Using VASP with PBEsol, we computed the density, maximum atomic spin moment and mean nearest-neighbour distance of 7 crystals that contain indium, and the table reports the results. The mean atomic mass is given for reference and follows from the formula, not from the calculations. Calculations of this kind do not show whether all of these crystals can be made, and some of them exist only on paper.

| crystal | mean atomic mass (u) | density (g/cm³) | max. spin moment of an atom (μB) | mean nearest-neighbour distance (Å) |
|---|---|---|---|---|
| Mn3InAuO8 (Cm) | 47 | 7.0 | 2.81 | 1.92 |
| GaInCo6N2 (P4/mmm) | 57 | 9.0 | 0.77 | 2.02 |
| Ba2MnIn2O6 (I4/mmm) | 60 | 6.5 | 3.59 | 2.14 |
| AlInFe2Co4 (P4/nmm) | 61 | 8.5 | 2.81 | 2.47 |
| CrInBr3 (P2_1/c) | 81 | 5.0 | 3.63 | 2.63 |
| EuIn2Si2 (P4mm) | 88 | 5.3 | 6.56 | 2.79 |
| PrIn5Rh (P4/mmm) | 117 | 8.5 | 2.00 | 2.88 |

The mean nearest-neighbour distance ranges from 1.92 Å for Mn3InAuO8 to 2.88 Å for PrIn5Rh. The mean nearest-neighbour distance and the mean atomic mass put the crystals in identical order, with no exceptions.